### Worked example on crystals that contain lanthanum: elastic constant C44, Debye temperature and mean nearest-neighbour distance

We calculated the elastic constant C44, Debye temperature and mean nearest-neighbour distance for 10 crystals that contain lanthanum with optB88-vdW in CP2K. The results are given in the table.

| crystal | structure | C44 (GPa) | elastic Debye temperature (K) | mean nearest-neighbour distance (Å) |
|---|---|---|---|---|
| LaAg | CsCl type | 22.66 | 153 | 3.3252 |
| LaTlTe2 | R-3m | 24.06 | 161 | 3.3230 |
| CsLaTe2 | R-3m | 19.16 | 165 | 3.4125 |
| KLaTe2 | R-3m | 19.47 | 186 | 3.3295 |
| LaTlSe2 | R-3m | 24.60 | 188 | 3.1242 |
| LaTlS2 | R-3m | 24.83 | 216 | 3.0090 |
| La2CdS4 | spinel | 20.78 | 223 | 2.7212 |
| LaS | rock salt | 17.85 | 291 | 2.9487 |
| LaH2 | fluorite | 49.26 | 348 | 2.4467 |
| LaB6 | Pm-3m | 88.74 | 789 | 1.8609 |

In this set, the mean nearest-neighbour distance ranged from 1.8609 Å for LaB6 to 3.4125 Å for CsLaTe2. As a rule, though not without exceptions, the crystals with the higher Debye temperature were those with the smaller mean nearest-neighbour distance. For CsLaTe2 compared with LaAg, the tendency was reversed. The Debye temperature was 165 K against 153 K, while the mean nearest-neighbour distance was 3.4125 Å against 3.3252 Å, so CsLaTe2 had the higher Debye temperature and still the larger mean nearest-neighbour distance. The comparison of KLaTe2 and LaTlTe2 gave a further exception. For KLaTe2 the Debye temperature came out higher, at 186 K against 161 K, and the mean nearest-neighbour distance came out larger, at 3.3295 Å against 3.3230 Å. With only one element exchanged for its heavier group partner at each step, the mean nearest-neighbour distance went up every time: LaTlS2 3.0090 Å, LaTlSe2 3.1242 Å, LaTlTe2 3.3230 Å.